We calculated effective electron mass and minimum direct gap for 9 crystals of four elements. The runs used vdW-DF-cx in SIESTA. Results are in the table. Structures were not relaxed in these runs. They had been relaxed earlier with r2SCAN. Note on the mass column: it is taken from the formula and was not calculated.

| crystal | structure | electron mass (mₑ) | mean atomic mass (u) | minimum direct gap (eV) |
|---|---|---|---|---|
| BaSrTi2O6 | P4/mmm | 0.558 | 41.67 | 2.04 |
| LuScC3N6 | Cm | 0.879 | 30.91 | 2.21 |
| LaYIn2O6 | P4/mmm | 0.670 | 55.35 | 2.28 |
| LaYSc2O6 | P4/mmm | 0.608 | 41.37 | 2.58 |
| BaCaHf2O6 | Fm-3m | 0.477 | 63.04 | 3.56 |
| BaCaHf2O6 | Pmm2 | 0.588 | 63.04 | 3.84 |
| BaSrHf2O6 | P4/mmm | 0.456 | 67.79 | 3.86 |
| Sr2ZrSnO6 | I4/m | 0.495 | 48.12 | 3.97 |
| SrGeH2O4 | I-42d | 0.422 | 28.28 | 4.41 |

The minimum direct gap of SrGeH2O4 is the largest in the set (4.41 eV). The minimum direct gap of BaSrTi2O6 is the smallest (2.04 eV). Crystals with a larger effective electron mass mostly have a smaller minimum direct gap. LaYIn2O6 and BaSrTi2O6 go against this. LaYIn2O6 has the larger effective electron mass (0.670 mₑ against 0.558 mₑ), yet its minimum direct gap is larger: 2.28 eV against 2.04 eV. The 3 crystals that contain hafnium have a mean minimum direct gap of 3.75 eV. The others average 2.92 eV.

Caveat: a calculated result does not mean the crystal can be made. Some of these crystals exist only on paper.